Computed shear modulus, longitudinal speed of sound, maximum zone-centre phonon frequency without LO shift and mean nearest-neighbour distance for crystals of space group Amm2

I calculated the shear modulus, longitudinal speed of sound, maximum zone-centre phonon frequency without LO shift and mean nearest-neighbour distance of 13 crystals of space group Amm2 with PET-OMat-S in UPET and list the results in the table below.

| crystal | shear modulus (GPa) | longitudinal speed of sound (km/s) | max. phonon at Γ, no LO shift (cm⁻¹) | mean nearest-neighbour distance (Å) |
|---|---|---|---|---|
| AlB3Sb4 | 47.47 | 5.090 | 555 | 2.3504 |
| B4PN3 | 225.04 | 13.149 | 1067 | 1.6314 |
| FeCoB | 116.11 | 7.045 | 532 | 2.1070 |
| Nb2WCN2 | 221.68 | 7.788 | 634 | 2.2160 |
| Y3Sc3FeSb2 | 33.49 | 4.499 | 223 | 2.8932 |
| LaNbCoAu | 24.42 | 3.763 | 178 | 2.6617 |
| Co3Pd2RuSi3 | 77.25 | 5.984 | 405 | 2.3330 |
| Hf2NiCu | 39.29 | 3.974 | 213 | 2.6502 |
| Co5Pd | 83.97 | 5.482 | 280 | 2.4691 |
| Al4AsP3 | 44.74 | 7.214 | 418 | 2.3959 |
| Co3Cu3Sb2 | 47.43 | 4.467 | 236 | 2.5559 |
| AlIn3BiAs3 | 21.56 | 3.652 | 278 | 2.6611 |
| VW2CN2 | 206.01 | 6.987 | 677 | 2.1554 |

Of all entries, Y3Sc3FeSb2 has the largest mean nearest-neighbour distance (2.8932 Å) and B4PN3 the smallest (1.6314 Å). A higher shear modulus mostly goes along with a smaller mean nearest-neighbour distance in this set. An exception: Nb2WCN2 has a higher shear modulus than FeCoB (221.68 GPa against 116.11 GPa), yet its mean nearest-neighbour distance of 2.2160 Å is larger than the 2.1070 Å of FeCoB. Y3Sc3FeSb2 is a further exception: its shear modulus is higher than that of AlIn3BiAs3 (33.49 GPa against 21.56 GPa), yet its mean nearest-neighbour distance is larger than that of AlIn3BiAs3 (2.8932 Å against 2.6611 Å). B4PN3 and Nb2WCN2 have nearly the same shear modulus (225.04 GPa and 221.68 GPa) but clearly different mean nearest-neighbour distances (1.6314 Å and 2.2160 Å). Calculations of this type leave open whether each crystal can be made. Several of them are known only on paper.